The following table gathers calculated values of the band gap and surface energy for 13 films with (110) faces. All of them come from r2SCAN calculations carried out in the unnamed plane-wave code.

```
crystal         crystal structure    film  band gap (eV)  surface energy (J/m²)
VRh8(110)                  I4/mmm  11.3 Å          0.000                   2.48
V3GeN(110)                   Cmcm   5.7 Å          0.000                   2.31
BAs(110)              zinc blende  11.9 Å          0.421                   1.60
TiTaNb2C4(110)               P4mm   6.6 Å          0.000                   1.57
IrSnSe(110)                P2_1/c   8.6 Å          0.000                   1.32
ScAlN2(110)                P4/mmm  17.2 Å          1.469                   1.11
Ac(110)                       fcc   5.9 Å          0.000                   0.74
SrF2(110)                fluorite  10.2 Å          6.287                   0.65
ZnCdO2(110)                P4/mmm   9.2 Å          0.297                   0.58
CuSe(110)             zinc blende   5.7 Å          0.000                   0.56
Mn2As2O7(110)                C2/m  15.7 Å          1.371                   0.50
In(110)                       bcc  15.8 Å          0.000                   0.36
Zr2AsN(110)                P4/mmm   7.6 Å          0.000                   0.03
```

In this table, the surface energy and the band gap show no clear relation to each other. In this set, no crystal exceeds VRh8(110) in surface energy (2.48 J/m²), and none falls below Zr2AsN(110) (0.03 J/m²).